For 10 crystals that contain magnesium, the effective electron mass and effective hole mass were calculated with PBE+D3(BJ) using CP2K, and the results are collected below. The structures used here come from an earlier relaxation with PBEsol.

| crystal | structure | electron mass (mₑ) | hole mass (mₑ) |
|---|---|---|---|
| MgZnCdTe3 | P3m1 | 0.1 | 0.23 |
| MgZn2TeSe2 | P3m1 | 0.1 | 0.25 |
| MgZnCd3O5 | Cm | 0.1 | 0.26 |
| MgZn2CdTe4 | P3m1 | 0.1 | 0.27 |
| MgZn3SeS3 | R3m | 0.2 | 0.39 |
| Mg3Se2S | Cmc2_1 | 0.2 | 0.53 |
| MgZn4O5 | Cm | 0.2 | 0.56 |
| Mg3CdH8 | Cmmm | 0.4 | 0.64 |
| Mg2ZnCdO4 | Pmm2 | 0.2 | 1.28 |
| Mg2ZnO3 | C2/m | 0.3 | 1.42 |

The effective hole mass mostly rises along with the effective electron mass. Mg3CdH8 and Mg2ZnCdO4 go against this: Mg3CdH8 has an effective electron mass of 0.4 mₑ and Mg2ZnCdO4 one of 0.2 mₑ, but the effective hole mass is 0.64 mₑ for Mg3CdH8 and 1.28 mₑ for Mg2ZnCdO4, so that of Mg3CdH8 is smaller. The effective hole mass ranges from 0.23 mₑ for MgZnCdTe3 up to 1.42 mₑ for Mg2ZnO3. Keep in mind that these calculations say nothing about whether each crystal can be made. Some are known only from calculations.